Table of Young's modulus, density, elastic constant C44 and volume per atom for crystals that contain manganese

For 14 crystals that contain manganese, Young's modulus, density, elastic constant C44 and volume per atom were calculated with PET-OMat-S in UPET and are given in the table.

| crystal | Young's modulus (GPa) | density (g/cm³) | C44 (GPa) | volume per atom (Å³) |
|---|---|---|---|---|
| LaMnBiAs (I4/mmm) | 96.16 | 7.9 | 38.5 | 25.059 |
| MnAl2ReSn2 (P-4m2) | 131.46 | 8.0 | 51.1 | 18.419 |
| NbMnAs2 (P-3m1) | 173.26 | 7.3 | 133.1 | 16.974 |
| MnPd2Sn (Heusler) | 65.66 | 9.7 | 65.6 | 16.555 |
| ZrMn2Ru4Mo (R-3m) | 193.64 | 9.7 | 61.1 | 15.028 |
| MnZnF6 (Fm-3m) | 90.58 | 3.4 | 20.0 | 14.510 |
| Mn3Fe3Sn2 (P4mm) | 130.79 | 8.4 | 96.4 | 14.106 |
| Y2MnFeO6 (P-6m2) | 180.39 | 4.9 | 90.4 | 12.915 |
| Ti2MnSnO6 (R3) | 85.51 | 5.1 | 17.9 | 11.938 |
| Mn2Fe5Co3 (P4/mmm) | 212.23 | 8.3 | 119.8 | 11.349 |
| MnFe (CsCl type) | 215.38 | 8.3 | 126.3 | 11.085 |
| MnFeNi2 (P4mm) | 193.61 | 8.5 | 117.0 | 11.083 |
| MnNi2O4 (spinel) | 43.39 | 5.3 | 21.1 | 10.556 |
| MnCoB2 (I-4m2) | 369.95 | 7.0 | 174.8 | 8.027 |

On the whole, a higher Young's modulus went with a higher elastic constant C44 in this table. LaMnBiAs and MnPd2Sn did not fit the tendency. LaMnBiAs had the higher Young's modulus, 96.16 GPa against 65.66 GPa, and still the lower elastic constant C44, 38.5 GPa against 65.6 GPa. Likewise, ZrMn2Ru4Mo had a higher Young's modulus than NbMnAs2 (193.64 GPa against 173.26 GPa), while the elastic constant C44 of ZrMn2Ru4Mo (61.1 GPa) was lower than that of NbMnAs2 (133.1 GPa). Crystals that contain tin, 4 in all, averaged 103.36 GPa in Young's modulus, against 176.86 GPa for the remaining ones. The highest Young's modulus was found for MnCoB2, at 369.95 GPa. The lowest Young's modulus was that of MnNi2O4, at 43.39 GPa. Some of the crystals considered exist only on paper, and calculations of this kind do not show which of them can be made.